Using the unnamed code, PBEsol calculations were carried out for 16 crystals that contain hafnium. The table holds their calculated maximum zone-centre phonon frequency without LO shift, elastic constant C12 and basal-plane Drude plasma energy.

| crystal | structure | max. phonon at Γ, no LO shift (cm⁻¹) | C12 (GPa) | basal-plane Drude plasma energy (eV) |
|---|---|---|---|---|
| HfTiGe | P4/nmm | 264 | 120.13 | 4.20 |
| ZrHfAsC | P4/mmm | 387 | 147.72 | 5.50 |
| ZrHfAsC | P3m1 | 531 | 110.56 | 4.00 |
| ZrHfN2 | R3m | 532 | 143.33 | 5.19 |
| HfPdRuSi2 | I-4m2 | 558 | 158.12 | 4.22 |
| ZrHfC2 | P4/mmm | 562 | 148.43 | 3.25 |
| HfPtRuSi2 | I-4m2 | 574 | 164.30 | 4.39 |
| ZrHfRuN3 | P3m1 | 588 | 194.86 | 4.58 |
| Hf3C2N | I4/mmm | 625 | 156.02 | 5.73 |
| Hf2VCN2 | P3m1 | 647 | 131.46 | 4.86 |
| Hf3C2N | P-3m1 | 658 | 123.56 | 5.91 |
| HfTaC | R3m | 659 | 119.09 | 4.41 |
| HfTa2C3 | P-3m1 | 662 | 147.56 | 6.26 |
| HfTi2C2N | P-3m1 | 672 | 133.28 | 5.25 |
| HfMoCO | P3m1 | 683 | 182.94 | 2.95 |
| HfWCN | P3m1 | 720 | 201.88 | 4.38 |

In this set, the maximum zone-centre phonon frequency without LO shift did not follow the basal-plane Drude plasma energy in any clear way. The basal-plane Drude plasma energy hardly differed between HfTiGe (4.20 eV) and HfPdRuSi2 (4.22 eV), while the maximum zone-centre phonon frequency without LO shift did: 264 cm⁻¹ against 558 cm⁻¹. The basal-plane Drude plasma energy was highest for HfTa2C3, with 6.26 eV, and lowest for HfMoCO, with 2.95 eV.